Below are the volume per atom and formation energy of 12 crystals of space group Pmm2 that contain antimony. They were calculated with PET-MAD-S 1.6. The program was UPET. Unlike the other columns, the mean atomic mass does not come from the calculations. It is read off the formula.

| crystal | mean atomic mass (u) | volume per atom (Å³) | formation energy (eV/atom) |
|---|---|---|---|
| Au6SnSb | 177.8 | 19.7 | 0.053 |
| In4SbAsN2 | 85.5 | 22.5 | 0.047 |
| TaNb3Sb4 | 118.3 | 21.4 | -0.141 |
| Ga4BiSb3 | 106.6 | 29.7 | -0.180 |
| Al5GaSb6 | 77.9 | 29.5 | -0.257 |
| AlGaIn2Sb2As2 | 90.0 | 28.6 | -0.306 |
| Ga2InSbAsP | 80.3 | 25.5 | -0.322 |
| Al2GaInSb2As2 | 79.0 | 27.3 | -0.339 |
| AlIn3SbP3 | 73.3 | 26.5 | -0.357 |
| Ga4SbAsP2 | 67.2 | 22.9 | -0.383 |
| Ca2Li2SbAs | 48.5 | 23.5 | -1.012 |
| LuSbPNF2 | 63.3 | 16.1 | -1.753 |

No crystal in the table has a volume per atom above that of Ga4BiSb3, which is 29.7 Å³. None has a volume per atom below that of LuSbPNF2, which is 16.1 Å³. No clear link between the mean atomic mass and the volume per atom appears in this table. Of the crystals in the table, 6 contain gallium. For these, the volume per atom averages 27.2 Å³. For the rest, it averages 21.6 Å³. Whether each of these crystals can be made is not shown by these calculations. Some have so far existed only on paper.